We calculated the formation energy and density of 10 crystals of space group P4/nmm that contain oxygen with SevenNet-l3i5, using SevenNet. The results are given in the table. Unlike the other columns, the mean atomic mass comes from the formula, not from the calculations.

```
crystal      formation energy (eV/atom)  density (g/cm³)  mean atomic mass (u)
InBiTeO                         -0.5397             7.91                 116.8
NaBiTeO                         -0.7904             6.81                  93.9
Na2InH4ClO4                     -1.3418             2.66                  22.0
MgSnO2                          -1.7729             4.62                  43.8
Zn3SiO5                         -1.8008             5.12                  33.8
YZnAsO                          -1.8182             5.76                  61.3
LaCuTeO                         -1.9120             7.01                  86.5
MgZn2SiO5                       -2.1023             4.45                  29.2
LuO2                            -2.7600            10.63                  69.0
YOF                             -3.8628             4.96                  41.3
```

The highest density in the table is that of LuO2, 10.63 g/cm³. The lowest is that of Na2InH4ClO4, 2.66 g/cm³. Where the mean atomic mass is higher, the density is usually higher too. For NaBiTeO and LuO2 the order is not as expected. NaBiTeO has a higher mean atomic mass (93.9 u against 69.0 u) and a lower density (6.81 g/cm³ against 10.63 g/cm³). The atoms of NaBiTeO are heavier than those of LuO2, yet NaBiTeO is less dense. The reason is the space they occupy. The volume per atom is 22.89 Å³ for NaBiTeO and 10.78 Å³ for LuO2.